**Crystals of space group P-1: calculated band gaps**

Using r2SCAN as implemented in GPAW 26.7.0, we computed the band gaps of 6 crystals of space group P-1. The table below summarizes these values. Before these calculations, the structures had been relaxed with PBE. The column for mean atomic mass is derived from each formula and does not depend on the calculations.

| crystal | band gap (eV) | mean atomic mass (u) |
|---|---|---|
| LiMnO2 | 1.9 | 23 |
| ScAl2Ga2N5 | 2.6 | 31 |
| V4AgBiO12 | 1.7 | 40 |
| Rb4SnO4 | 2.7 | 58 |
| Ta4AgBiO12 | 2.8 | 68 |
| TiTlAsSe5 | 1.0 | 90 |

The values of the band gap span from 1.0 eV, found for TiTlAsSe5, to 2.8 eV, found for Ta4AgBiO12. The mean atomic mass does not follow the band gap in any evident way across this set.

Whether all of these crystals can be made is not something these calculations reveal, and some of them have so far existed only on paper.